The table lists the density of states near the Fermi level and work function of 11 films with (110) faces, calculated with r2SCAN in the unnamed code. All calculations use structures relaxed beforehand with PBEsol.

| crystal | crystal structure | film | DOS within 0.2 eV of the Fermi level (states/eV per atom) | work function (eV) |
|---|---|---|---|---|
| La2Co3(110) | Cmce | 4.3 Å | 0.68 | 2.20 |
| LaBi2(110) | Cmce | 9.2 Å | 0.79 | 3.49 |
| ZrTiSi4(110) | F222 | 6.4 Å | 0.47 | 3.99 |
| Ta5As4(110) | I4/m | 20.8 Å | 0.38 | 4.02 |
| MnCo2Si(110) | Heusler | 7.9 Å | 0.47 | 4.63 |
| Mn2IrGe(110) | F-43m | 6.2 Å | 0.44 | 4.67 |
| FeCo2Ni3(110) | P4mm | 3.5 Å | 0.96 | 4.68 |
| Al2CoCu(110) | P4/mmm | 6.1 Å | 0.65 | 4.81 |
| Zn2NiCu(110) | Pmmm | 6.3 Å | 0.43 | 4.83 |
| CoNiPd2(110) | Pmm2 | 6.4 Å | 0.89 | 4.94 |
| Co3Ru2Si5(110) | P4/mmm | 4.1 Å | 0.61 | 5.05 |

The highest density of states near the Fermi level belongs to FeCo2Ni3(110) (0.96 states/eV per atom), the lowest to Ta5As4(110) (0.38 states/eV per atom). The density of states near the Fermi level does not follow the work function in any clear way here. A close match in work function (4.67 eV for Mn2IrGe(110), 4.68 eV for FeCo2Ni3(110)) comes with a clear difference in density of states near the Fermi level (0.44 states/eV per atom for Mn2IrGe(110), 0.96 states/eV per atom for FeCo2Ni3(110)).